# Band gap and mean nearest-neighbour distance for a set of crystals of space group R-3c

The table lists the band gap and mean nearest-neighbour distance of 10 crystals of space group R-3c, as calculated with r2SCAN in the unnamed plane-wave code.

```
crystal   band gap (eV)  mean nearest-neighbour distance (Å)
AlBO3             6.855                               1.4869
CaCO3             5.803                               1.5007
GaBO3             5.036                               1.4995
La2O3             4.218                               2.4013
LiTaO3            3.780                               1.9676
InBO3             3.580                               1.5354
TeSe3             0.000                               2.8263
Ag2Cl3            0.000                               2.6294
Cu2AgSn3          0.000                               2.6232
Zr3O2             0.000                               2.2567
```

- A general tendency is observed for the band gap to fall as the mean nearest-neighbour distance rises.
- One departure is seen for La2O3, whose mean nearest-neighbour distance of 2.4013 Å is larger than the 1.5354 Å of InBO3, while its band gap of 4.218 eV is larger than the 3.580 eV of InBO3.
- Averaged over the 7 crystals that contain oxygen, the band gap is 4.182 eV, compared with 0.000 eV for the rest of the table.